### The minimum direct gap, density and volume per atom of crystals that contain zinc from calculation

Using Quantum ESPRESSO and PBE+D3(BJ), we determined the minimum direct gap, density and volume per atom of 20 crystals that contain zinc. The table summarizes these results. The mean atomic mass in the table was obtained directly from the formula and not from the calculations.

| crystal | minimum direct gap (eV) | mean atomic mass (u) | density (g/cm³) | volume per atom (Å³) |
|---|---|---|---|---|
| ZnPb2I6 (P3m1) | 1.8 | 137.91 | 6.092 | 37.6 |
| ZnSe2 (Pa-3) | 0.9 | 74.44 | 6.037 | 20.5 |
| ZnSe (P6_222) | 0.7 | 72.18 | 5.886 | 20.4 |
| Zn4SiSnO8 (F-43m) | 1.4 | 38.31 | 5.865 | 10.8 |
| ZnSn3O4 (Pmm2) | 1.8 | 60.69 | 5.807 | 17.4 |
| ZnO (P4_2/mnm) | 0.8 | 40.69 | 5.361 | 12.6 |
| ZnSe (zinc blende) | 1.3 | 72.18 | 5.294 | 22.6 |
| MgZnO2 (R-3m) | 3.0 | 30.42 | 5.255 | 9.6 |
| CaZn2As2 (P-3m1) | 0.5 | 64.14 | 5.243 | 20.3 |
| MgZnBrN (R3m) | 1.3 | 45.90 | 5.144 | 14.8 |
| ZnCdI2Br2 (Pmm2) | 2.0 | 98.57 | 4.803 | 34.1 |
| MgZnTe2 (P3m1) | 1.4 | 86.22 | 4.691 | 30.5 |
| ZnCdBr2Cl2 (Cm) | 3.3 | 68.08 | 4.468 | 25.3 |
| Mg3ZnO4 (Pm-3m) | 3.5 | 25.29 | 4.425 | 9.5 |
| MgZnO2 (P3m1) | 1.8 | 30.42 | 4.220 | 12.0 |
| ZnCd3Cl8 (C2/m) | 3.6 | 57.18 | 3.911 | 24.3 |
| ZnCd2Cl6 (C2/m) | 3.7 | 55.88 | 3.888 | 23.9 |
| KNaZn2F6 (Fm-3m) | 3.5 | 30.68 | 3.812 | 13.4 |
| CaZnF4 (Cmmm) | 5.0 | 30.24 | 3.619 | 13.9 |
| ZnCl2 (Pna2_1) | 4.0 | 45.43 | 3.071 | 24.6 |

The calculations placed CaZnF4 at the top of the range in minimum direct gap, with 5.0 eV, and CaZn2As2 at the bottom, with 0.5 eV. The minimum direct gap tended to fall as the density rose. One deviation concerned ZnPb2I6 and CaZn2As2. Although ZnPb2I6 had the higher density, with 6.092 g/cm³ against 5.243 g/cm³, its minimum direct gap (1.8 eV) was larger than that of CaZn2As2 (0.5 eV).